The mean nearest-neighbour distance and elastic constant C11 reported here for 14 crystals that contain indium are calculated values. They were obtained with MACE, using MACE-MPA-0.

```json
[
  {"crystal": "Ga4InN5 (R-3m)", "mean nearest-neighbour distance (Å)": 2.1584, "C11 (GPa)": 359.38},
  {"crystal": "AlGa2In2N5 (R-3m)", "mean nearest-neighbour distance (Å)": 2.1696, "C11 (GPa)": 356.20},
  {"crystal": "NaSrIn3P4 (P-43m)", "mean nearest-neighbour distance (Å)": 2.6660, "C11 (GPa)": 62.85},
  {"crystal": "InAgAu3 (P3m1)", "mean nearest-neighbour distance (Å)": 2.7888, "C11 (GPa)": 92.00},
  {"crystal": "In3NiAg (P3m1)", "mean nearest-neighbour distance (Å)": 2.7458, "C11 (GPa)": 100.36},
  {"crystal": "InTlTe2 (I4/mcm)", "mean nearest-neighbour distance (Å)": 3.0630, "C11 (GPa)": 28.44},
  {"crystal": "GaInTe3 (R32)", "mean nearest-neighbour distance (Å)": 2.8154, "C11 (GPa)": 51.62},
  {"crystal": "InCuGe2O6 (R3)", "mean nearest-neighbour distance (Å)": 1.9472, "C11 (GPa)": 285.54},
  {"crystal": "LiInS2 (R-3m)", "mean nearest-neighbour distance (Å)": 2.6605, "C11 (GPa)": 120.88},
  {"crystal": "InAgAuPd (R-3m)", "mean nearest-neighbour distance (Å)": 2.8465, "C11 (GPa)": 152.36},
  {"crystal": "GaIn3Sb2As2 (P3m1)", "mean nearest-neighbour distance (Å)": 2.6845, "C11 (GPa)": 71.11},
  {"crystal": "InFeO3 (R32)", "mean nearest-neighbour distance (Å)": 2.0814, "C11 (GPa)": 270.93},
  {"crystal": "InTe (rock salt)", "mean nearest-neighbour distance (Å)": 3.1480, "C11 (GPa)": 66.45},
  {"crystal": "ScInN2 (P-4m2)", "mean nearest-neighbour distance (Å)": 2.1341, "C11 (GPa)": 201.74}
]
```

In general, a higher elastic constant C11 is accompanied by a smaller mean nearest-neighbour distance. Counter to this tendency, the mean nearest-neighbour distance of InAgAuPd (2.8465 Å) is larger than that of NaSrIn3P4 (2.6660 Å), even though the elastic constant C11 of InAgAuPd is higher (152.36 GPa vs 62.85 GPa).